### Crystals of space group P-43m: calculated lattice parameter a and shear modulus

In this example we consider 6 crystals of space group P-43m. For each of them the lattice parameter a and shear modulus were calculated at the PW91 level using SIESTA, and the results are collected in the following table.

| crystal | a (Å) | shear modulus (GPa) |
|---|---|---|
| Ge5C3 | 4.94 | 91.41 |
| Na3CuCl4 | 5.98 | 2.64 |
| Na3CuI4 | 6.81 | 2.16 |
| Na3LiBr4 | 6.47 | 1.49 |
| Na3CuBr4 | 6.32 | 0.86 |
| Na3LiI4 | 7.00 | 0.57 |

The shear modulus ranges from 0.57 GPa for Na3LiI4 to 91.41 GPa for Ge5C3. When we compare lattice parameter a and shear modulus, we find that they tend to move in opposite directions: a larger lattice parameter a mostly goes with a lower shear modulus.

The trend does not hold for Na3CuI4 and Na3CuBr4. Although the lattice parameter a of Na3CuI4 is larger (6.81 Å compared with 6.32 Å), its shear modulus of 2.16 GPa is higher than the 0.86 GPa of Na3CuBr4. In the series Na3CuCl4 2.64 GPa, Na3CuBr4 0.86 GPa, Na3CuI4 2.16 GPa, a single element is replaced by the next one down its group. The shear modulus rises at some steps and falls at others.